**Lattice parameter a and band gap for crystals of space group P31m that contain arsenic**

Calculated values of lattice parameter a and band gap for 6 crystals of space group P31m that contain arsenic follow. Method: PBE. Program: GPAW 26.7.0.

| crystal | a (Å) | band gap (eV) |
|---|---|---|
| Al3In3Sb2AsP3 | 7.275 | 0.0 |
| Al3In3SbAs2P3 | 7.193 | 0.3 |
| AlGa5As6 | 7.036 | 0.4 |
| Li3Sc2AlAs3I3 | 6.954 | 1.1 |
| Al5GaAs6 | 7.014 | 1.3 |
| Al6As5P | 6.963 | 1.8 |

The largest lattice parameter a belongs to Al3In3Sb2AsP3, at 7.275 Å. The smallest lattice parameter a belongs to Li3Sc2AlAs3I3, at 6.954 Å. In most cases, the lattice parameter a is smaller where the band gap is larger.

Al5GaAs6 runs against this: its band gap is larger than that of Li3Sc2AlAs3I3 (1.3 eV against 1.1 eV), yet its lattice parameter a is larger (7.014 Å against 6.954 Å). The mean lattice parameter a is 7.144 Å among the 3 crystals that contain phosphorus and 7.001 Å among the others. With PBE, calculated band gaps tend to come out smaller than in experiment.